# A table of crystals of space group P3 that contain germanium: formation energy, lattice parameter a and density

Using MACE-MPA-0 in MACE, we calculated the formation energy, lattice parameter a and density of 11 crystals of space group P3 that contain germanium, and the results are collected in the table below. Mean atomic masses come straight from the formulae rather than from the calculations.

```
crystal      mean atomic mass (u)  formation energy (eV/atom)  a (Å)  density (g/cm³)
Si2GeSnTe8                  105.7                      0.0914   6.98            3.476
Si2GeSnSe8                   73.3                     -0.1489   6.52            3.088
Pd6SiGe2                     90.2                     -0.5862   6.67            9.854
GeSn3O8                      46.4                     -1.5251   5.65            3.318
SiGe2SnO8                    35.0                     -1.9849   5.31            3.059
SiGe3O8                      31.2                     -2.0642   5.20            2.912
RbKAl2Ge2O8                  32.3                     -2.4236   5.37            3.263
Si3GeO8                      23.7                     -2.6704   5.14            2.353
HfSi2GeO8                    36.3                     -2.7676   5.28            3.201
Ti3GeO8                      28.7                     -2.8233   5.61            2.174
Hf3GeO8                      61.3                     -3.0237   6.10            3.740
```

The lattice parameter a and the mean atomic mass move together for most of these crystals, a larger lattice parameter a generally coming with a higher mean atomic mass. The trend is not without exceptions. The lattice parameter a of Ti3GeO8 is larger than that of HfSi2GeO8, 5.61 Å compared with 5.28 Å, but the mean atomic mass of Ti3GeO8 is lower: 28.7 u against 36.3 u. Those 8 crystals that contain oxygen come out at 5.46 Å for the mean lattice parameter a, and the remaining crystals at 6.72 Å.